Calculations with revPBE in FLEUR supply the densities of states near the Fermi level of 7 crystals that contain selenium, which the following table sets side by side. All calculations start from crystal structures that PBEsol has already relaxed. Unlike the other columns, the mean atomic mass needs no calculation beyond the formula itself.

```
crystal,DOS within 0.2 eV of the Fermi level (states/eV per atom),mean atomic mass (u)
ZrSnSe4 (P-4m2),0.19,87.6
InSe (NiAs type),0.34,96.9
CuSe (P4_2/mmc),0.34,71.3
GaIn3Se4 (Cmmm),0.38,91.3
Ti2FeSe2S2 (C2/m),0.56,53.4
MnCoSe (half-Heusler),0.56,64.3
LiTiSe2 (P-3m1),0.57,53.2
```

The table shows an opposing tendency: a higher mean atomic mass usually goes with a lower density of states near the Fermi level. The trend does not hold for InSe and ZrSnSe4. The mean atomic mass of InSe (96.9 u) exceeds that of ZrSnSe4 (87.6 u), while the density of states near the Fermi level of InSe (0.34 states/eV per atom) is higher than the 0.19 states/eV per atom of ZrSnSe4. No crystal here has a density of states near the Fermi level above that of LiTiSe2, 0.57 states/eV per atom, and none falls below that of ZrSnSe4, 0.19 states/eV per atom.